Point defects in crystals that contain tantalum: calculated gap between filled and empty levels and maximum atomic spin moment

Calculated values of the gap between filled and empty levels and maximum atomic spin moment for 14 point defects in crystals that contain tantalum are summarized below. The calculations used r2SCAN as implemented in VASP.

```
crystal    crystal structure                                      defect  gap between filled and empty levels (eV)  max. spin moment of an atom (μB)
Ta2NiO6             P4_2/mnm                  Al-doped, cell of 36 atoms                                      0.00                             1.539
ScZrTaO6              P4_2nm                Ta vacancy, cell of 35 atoms                                      0.78                             0.986
Ta2O5                   Pmmn                                      25% Al                                      0.00                             0.878
Y2TaNbO8                  C2                  Zr-doped, cell of 24 atoms                                      0.45                             0.719
Sc2TaNbO8               Immm                                     4.17% N                                      1.28                             0.544
YTaO4                   P2/c          Y-on-Ta antisite, cell of 24 atoms                                      0.76                             0.527
K2TaNbO6               Fm-3m                Ta vacancy, cell of 39 atoms                                      0.00                             0.521
TaFeSb          half-Heusler                Fe vacancy, cell of 23 atoms                                      0.14                             0.470
LiTaO3                   R3c                  Se-doped, cell of 40 atoms                                      0.00                             0.458
Ta3NbO10                  P1  Ta vacancy (site 1 of 3), cell of 27 atoms                                      1.95                             0.429
La2TaNbO8                 P2           Ta interstitial, cell of 25 atoms                                      0.23                             0.411
Ta3NbN4O4                 Cm           Ta interstitial, cell of 37 atoms                                      0.26                             0.357
LaTaN2O                 Fmmm                                     6.25% C                                      0.07                             0.280
ScTaSi2O8              I-4m2                  Ga-doped, cell of 36 atoms                                      0.00                             0.133
```

For these crystals, knowing the gap between filled and empty levels says little about the maximum atomic spin moment. Of all entries, Al-doped Ta2NiO6 shows the largest maximum atomic spin moment and Ga-doped ScTaSi2O8 the smallest, at 1.539 μB and 0.133 μB respectively.